The values below are calculated with PBE in ABINIT and cover the minimum direct gap and ionisation energy of 7 films that contain iodine.

| crystal | crystal structure | film | minimum direct gap (eV) | ionisation energy (eV) |
|---|---|---|---|---|
| Mg2AsI(11-20) | R3m | 8.9 Å | 1.4 | 5.095 |
| Li5H2I3(110) | – | 11 Å, H at the surface | 2.7 | 4.080 |
| Li5I3Cl2(110) | – | 11 Å, Cl at the surface | 2.9 | 4.750 |
| K3I2Br(10-10) | P-3m1 | 17.2 Å | 3.2 | 4.646 |
| Li5I3Br2(110) | – | 11 Å, Br at the surface | 3.3 | 5.288 |
| LiI(110) | – | 11 Å, I at the surface | 3.6 | 5.780 |
| KI(001) | rock salt | 14.4 Å | 3.9 | 5.736 |

The ionisation energy mostly increases along with the minimum direct gap: a larger minimum direct gap usually comes with a higher ionisation energy. Compared with Mg2AsI(11-20), K3I2Br(10-10) has a larger minimum direct gap (3.2 eV against 1.4 eV) but a lower ionisation energy (4.646 eV against 5.095 eV), contrary to the trend.